Here we have 14 crystals of space group P4/mmm, and for each one the table lists the volume per atom and density, which we calculated with LDA in VASP.

| crystal | volume per atom (Å³) | density (g/cm³) |
|---|---|---|
| LiF | 11.6 | 1.9 |
| Be | 10.4 | 1.4 |
| ZnAg | 14.7 | 9.8 |
| MgSi | 16.4 | 2.7 |
| BaSrI4 | 41.8 | 4.9 |
| LuSc | 24.0 | 7.6 |
| NbRh | 15.1 | 10.8 |
| NaLu | 28.3 | 5.8 |
| Zr2SbN | 18.4 | 7.2 |
| ZrB | 16.2 | 5.2 |
| ZrIn | 20.7 | 8.3 |
| TiO | 15.2 | 3.5 |
| O | 9.0 | 3.0 |
| ZnNi | 11.1 | 9.3 |

So here the volume per atom doesn't follow the density in any obvious way. Taking the mean atomic mass in u and dividing it by the volume per atom in Å³ gives the density, once we multiply by 1.6605 to express it in g/cm³. LDA usually gives volumes slightly smaller than measured, and so densities slightly too high.